## Calculated Fermi velocity and net spin moment per atom of crystals of space group Cmmm

In this section I turn to 9 crystals of space group Cmmm. Their Fermi velocity and net spin moment per atom, as listed below, come from calculations with LDA that I carried out in SIESTA. The geometries come from an earlier relaxation with PBE.

```
crystal  mean Fermi velocity (×10⁵ m/s)  net moment per atom (μB)
Fe2NiPt                            4.06                     1.622
FeRu                               3.42                     1.609
FeCoNi2                            2.89                     1.401
FeCoPt2                            3.16                     1.388
CoCu                               2.98                     0.785
CoNi2Cu                            2.20                     0.653
CoNiCu2                            2.32                     0.503
CoCu2Ag                            3.00                     0.372
NiCu2Pt                            2.67                     0.077
```

A larger net spin moment per atom goes, in most cases, with a higher Fermi velocity. Consider FeCoNi2 and CoCu2Ag. The net spin moment per atom is 1.401 μB for FeCoNi2 and 0.372 μB for CoCu2Ag, so FeCoNi2 has the larger net spin moment per atom. Its Fermi velocity, however, is lower: 2.89 ×10⁵ m/s, as against 3.00 ×10⁵ m/s.

I have separated the 4 crystals that contain iron from the rest. Their mean net spin moment per atom is 1.505 μB, against 0.478 μB for the others. Of the crystals in the table, Fe2NiPt has the largest net spin moment per atom, 1.622 μB, and NiCu2Pt the smallest, 0.077 μB.